## Calculated volume per atom and density of crystals of space group R3m that contain sulfur

The table lists the volume per atom and density of 16 crystals of space group R3m that contain sulfur, calculated with PET-OMAD-S in UPET 0.3.1. The mean atomic mass in the table is not a result of the calculations. It follows directly from the chemical formula.

```json
[
  {"crystal": "B2CS", "volume per atom (Å³)": 8.842, "mean atomic mass (u)": 16.4, "density (g/cm³)": 3.08},
  {"crystal": "ZnAlPS", "volume per atom (Å³)": 19.827, "mean atomic mass (u)": 38.8, "density (g/cm³)": 3.25},
  {"crystal": "AgCSN", "volume per atom (Å³)": 21.656, "mean atomic mass (u)": 41.5, "density (g/cm³)": 3.18},
  {"crystal": "Zn3BeSeS3", "volume per atom (Å³)": 18.707, "mean atomic mass (u)": 47.5, "density (g/cm³)": 4.22},
  {"crystal": "MgZn3SeS3", "volume per atom (Å³)": 20.795, "mean atomic mass (u)": 49.4, "density (g/cm³)": 3.95},
  {"crystal": "Zn3Cd2S5", "volume per atom (Å³)": 21.345, "mean atomic mass (u)": 58.1, "density (g/cm³)": 4.52},
  {"crystal": "Mg4HgSe4S", "volume per atom (Å³)": 25.927, "mean atomic mass (u)": 64.6, "density (g/cm³)": 4.14},
  {"crystal": "MgZn4Hg3S8", "volume per atom (Å³)": 21.753, "mean atomic mass (u)": 71.5, "density (g/cm³)": 5.46},
  {"crystal": "Zn2Cd3Se2S3", "volume per atom (Å³)": 23.765, "mean atomic mass (u)": 72.2, "density (g/cm³)": 5.05},
  {"crystal": "Sn4Se3S5", "volume per atom (Å³)": 24.117, "mean atomic mass (u)": 72.7, "density (g/cm³)": 5.00},
  {"crystal": "Zn4HgTe2SeS2", "volume per atom (Å³)": 24.240, "mean atomic mass (u)": 86.0, "density (g/cm³)": 5.89},
  {"crystal": "Zn4HgTe2Se2S", "volume per atom (Å³)": 24.963, "mean atomic mass (u)": 90.7, "density (g/cm³)": 6.04},
  {"crystal": "CdHgSeS", "volume per atom (Å³)": 26.702, "mean atomic mass (u)": 106.0, "density (g/cm³)": 6.59},
  {"crystal": "Tl3AsS3", "volume per atom (Å³)": 25.543, "mean atomic mass (u)": 112.0, "density (g/cm³)": 7.28},
  {"crystal": "HgS", "volume per atom (Å³)": 25.313, "mean atomic mass (u)": 116.3, "density (g/cm³)": 7.63},
  {"crystal": "Hg2SeS", "volume per atom (Å³)": 27.036, "mean atomic mass (u)": 128.1, "density (g/cm³)": 7.87}
]
```

The volume per atom mostly increases with the mean atomic mass, so a higher mean atomic mass usually means a larger volume per atom. Zn4HgTe2SeS2 and Mg4HgSe4S run against this tendency. Zn4HgTe2SeS2 has the higher mean atomic mass of the two (86.0 u against 64.6 u), yet its volume per atom is smaller (24.240 Å³ against 25.927 Å³).